**Crystals that contain silicon: shear modulus, mean nearest-neighbour distance and bulk modulus**

For 16 crystals that contain silicon, the shear modulus, mean nearest-neighbour distance and bulk modulus were computed at the PET-MAD-S 1.6+D3(BJ) level with UPET. The results are collected in the table. The mean atomic mass is not a result of the calculations but follows directly from the formula. Calculations of this kind do not show whether all of these crystals can be made. Some of them exist only on paper.

\begin{tabular}{lrrrr}
\hline
crystal & shear modulus (GPa) & mean nearest-neighbour distance (Å) & mean atomic mass (u) & bulk modulus (GPa) \\
\hline
SiC (zinc blende) & 174.2 & 1.880 & 20.0 & 207.70 \\
Si8GeSnC10 (Pm) & 161.3 & 1.891 & 26.8 & 201.90 \\
TiSiC2 (P6\_3mc) & 93.4 & 1.910 & 25.0 & 186.66 \\
Si4GeSnN8 (Pm) & 91.0 & 1.755 & 29.7 & 185.55 \\
Al2SiO5 (P-1) & 131.6 & 1.714 & 20.3 & 183.51 \\
SiSnC2 (R3m) & 120.5 & 1.947 & 42.7 & 175.57 \\
Ti2PdPtSiGe (P-4m2) & 64.4 & 2.526 & 83.0 & 158.83 \\
Ru2SiGe (P2\_1) & 72.6 & 2.399 & 75.7 & 157.39 \\
ZrHf3Si4S4 (I4mm) & 91.9 & 2.586 & 72.3 & 135.75 \\
Si3Sn3N8 (P-6) & 67.3 & 1.814 & 39.5 & 133.34 \\
Si2GePb3C6 (P31m) & 83.5 & 1.984 & 68.5 & 128.95 \\
SiGe2Pb3C6 (P31m) & 82.3 & 2.001 & 72.3 & 125.30 \\
SnSiO4 (F-43m) & 23.3 & 1.654 & 35.1 & 122.75 \\
ZrSiO4 (F-43m) & 17.7 & 1.670 & 30.6 & 106.46 \\
SrSiAs2 (I-42d) & 21.3 & 2.534 & 66.4 & 52.55 \\
SiSe2 (CdI2 type) & 25.3 & 2.459 & 62.0 & 40.48 \\
\hline
\end{tabular}

Where the bulk modulus is higher, the shear modulus is, as a rule, higher too. This tendency is not followed by Ti2PdPtSiGe and Si2GePb3C6. Although Ti2PdPtSiGe has the higher bulk modulus (158.83 GPa against 128.95 GPa), its shear modulus is lower (64.4 GPa against 83.5 GPa). The tendency is likewise not followed by TiSiC2 and Al2SiO5. The higher bulk modulus is found for TiSiC2 (186.66 GPa, compared with 183.51 GPa for Al2SiO5), while the shear modulus of TiSiC2, 93.4 GPa, is lower than that of Al2SiO5, 131.6 GPa.